### Computed minimum optical phonon frequency, longitudinal speed of sound and Poisson's ratio of selected crystals that contain tungsten

The table lists the minimum optical phonon frequency, longitudinal speed of sound and Poisson's ratio of 13 crystals that contain tungsten, calculated with PET-OMAD-S in UPET.

| crystal | min. optical phonon at Γ (cm⁻¹) | longitudinal speed of sound (km/s) | Poisson's ratio |
|---|---|---|---|
| V4W3 (I4/mmm) | 52.04 | 4.783 | 0.39 |
| Nb3WMo3 (R3m) | 38.21 | 4.859 | 0.43 |
| TiCu6W (Pmm2) | 92.67 | 5.018 | 0.32 |
| PtRuW2 (Pmm2) | 81.53 | 5.101 | 0.31 |
| AlW (Cmmm) | 51.48 | 5.212 | 0.31 |
| HfW2N3 (P-3m1) | 108.66 | 5.752 | 0.35 |
| HfWO4 (Pmmm) | 42.45 | 5.803 | 0.37 |
| TaVWP3 (Cm) | 123.45 | 6.115 | 0.25 |
| W6C5 (C2/m) | 89.12 | 6.155 | 0.28 |
| VW4Si10 (I4/mmm) | 67.91 | 6.891 | 0.19 |
| V2WP3 (P-62c) | 159.54 | 6.925 | 0.23 |
| NbAl10W (R-3) | 129.14 | 6.962 | 0.20 |
| WMo2C3 (P-6m2) | 155.38 | 7.567 | 0.23 |

The longitudinal speed of sound and the minimum optical phonon frequency tend to rise together: a higher longitudinal speed of sound usually goes with a higher minimum optical phonon frequency. Compared with TiCu6W, HfWO4 has a higher longitudinal speed of sound (5.803 km/s against 5.018 km/s) but a lower minimum optical phonon frequency (42.45 cm⁻¹ against 92.67 cm⁻¹), which runs against the trend.

VW4Si10 and HfW2N3 form another exception: VW4Si10 has the higher longitudinal speed of sound (6.891 km/s against 5.752 km/s), but its minimum optical phonon frequency of 67.91 cm⁻¹ is lower than the 108.66 cm⁻¹ of HfW2N3. Among these crystals, the minimum optical phonon frequency is highest for V2WP3 (159.54 cm⁻¹) and lowest for Nb3WMo3 (38.21 cm⁻¹).